# Calculated formation energy, density and mean nearest-neighbour distance of crystals of space group C2/m that contain iodine

The table below gives the formation energy, density and mean nearest-neighbour distance of 6 crystals of space group C2/m that contain iodine. All values come from rev-vdW-DF2 calculations carried out in VASP 6.6.1.

| crystal | formation energy (eV/atom) | density (g/cm³) | mean nearest-neighbour distance (Å) |
|---|---|---|---|
| InCuI4 | -0.61 | 5.7 | 2.881 |
| CdSnI4 | -0.84 | 5.3 | 3.060 |
| SiTeI2 | -0.12 | 5.1 | 2.655 |
| CdSnI2Br2 | -0.93 | 5.0 | 2.922 |
| SiSeI2 | -0.16 | 4.8 | 2.531 |
| SiSI2 | -0.22 | 4.2 | 2.426 |

InCuI4 shows the highest density in the table (5.7 g/cm³), while SiSI2 shows the lowest (4.2 g/cm³). As a rule, though not without exception, the crystals with the higher density also show the larger mean nearest-neighbour distance.

Compare InCuI4 with CdSnI4. The density of InCuI4 is higher (5.7 g/cm³ against 5.3 g/cm³), while its mean nearest-neighbour distance is smaller (2.881 Å against 3.060 Å). Averaged over the 3 crystals that contain silicon, the density is 4.7 g/cm³. For the rest of the table it is 5.3 g/cm³.